Point defects in crystals that contain nickel: maximum atomic spin moment and density of states near the Fermi level

I ran PBE calculations in FLEUR for 9 point defects in crystals that contain nickel, and the table collects their maximum atomic spin moment and density of states near the Fermi level. Structure relaxation was done earlier with PBEsol, and I kept those structures here.

| crystal | crystal structure | defect | max. spin moment of an atom (μB) | DOS within 0.4 eV of the Fermi level (states/eV per atom) |
|---|---|---|---|---|
| NiPd | R-3m | 25% In | 0.51 | 1.206 |
| Ni | fcc | Zn-doped, cell of 27 atoms | 0.68 | 1.433 |
| Fe2CoNi | Pmmm | 25% Ru | 2.20 | 1.236 |
| FeCoNi | I4mm | 20% Zn | 2.48 | 1.094 |
| Fe3Ni2 | P4/mmm | 16.7% Co | 2.54 | 0.911 |
| Fe3Co2Ni3 | P-4m2 | 16.7% Zn | 2.65 | 0.875 |
| Fe5Co2Ni3 | P2/m | 20% Pt | 2.73 | 0.962 |
| MnFe2Co4Ni5 | Pmmm | 25% Cu | 2.76 | 0.982 |
| MnFe2Ni5Pd4 | Pmm2 | 20% Co | 3.48 | 0.802 |

Where the density of states near the Fermi level is higher, the maximum atomic spin moment is usually smaller. MnFe2Co4Ni5 with 25% Cu does not fit the trend. Compared with Fe3Ni2 with 16.7% Co, its density of states near the Fermi level is higher (0.982 states/eV per atom against 0.911 states/eV per atom), while its maximum atomic spin moment is larger (2.76 μB against 2.54 μB). The largest maximum atomic spin moment in the table belongs to MnFe2Ni5Pd4 with 20% Co (3.48 μB), the smallest to NiPd with 25% In (0.51 μB).